This entry lists 14 crystals that contain rhenium together with their volume per atom, formation energy and density, which I obtained from SevenNet-0 calculations in SevenNet 0.13.0. The column with mean atomic mass is taken from the formula, not from any calculation.

```
crystal             volume per atom (Å³)  formation energy (eV/atom)  mean atomic mass (u)  density (g/cm³)
Hf4TaNb3Re4 (P2/m)                 18.74                       -0.20                   160             14.2
ScRe6Sn6 (P6/mmm)                  19.22                        0.20                   144             12.5
ReWB (Fmmm)                        12.16                       -0.31                   127             17.3
ReMo3 (Pm-3n)                      15.83                       -0.10                   119             12.4
ZrHfRe2Si2 (Amm2)                  16.12                       -0.77                   116             12.0
K2ReI6 (Fm-3m)                     41.44                       -0.80                   114              4.6
CoRe2B2 (P4/mbm)                   10.19                       -0.19                    91             14.8
Fe2ReSi (Heusler)                  11.54                       -0.29                    81             11.7
Ba2TlReO6 (Fm-3m)                  17.58                       -1.99                    76              7.2
RePbF6 (R-3m)                      14.64                       -2.07                    63              7.2
Rb2ReF6 (P-3m1)                    17.71                       -2.46                    52              4.9
CaReF6 (R-3m)                      13.32                       -2.60                    43              5.3
NaLi4ReO6 (C2)                      9.83                       -1.92                    28              4.7
Li5ReO6 (C2/m)                      9.02                       -1.98                    26              4.9
```

As a rule, a higher formation energy goes with a higher mean atomic mass in this table. Compare CoRe2B2 with ReWB: the first has the higher formation energy (-0.19 eV/atom against -0.31 eV/atom) and still the lower mean atomic mass (91 u against 127 u). The 3 crystals that contain fluorine have a mean formation energy of -2.38 eV/atom, the others one of -0.76 eV/atom. ScRe6Sn6 has the highest formation energy in the table, 0.20 eV/atom, and CaReF6 the lowest, -2.60 eV/atom.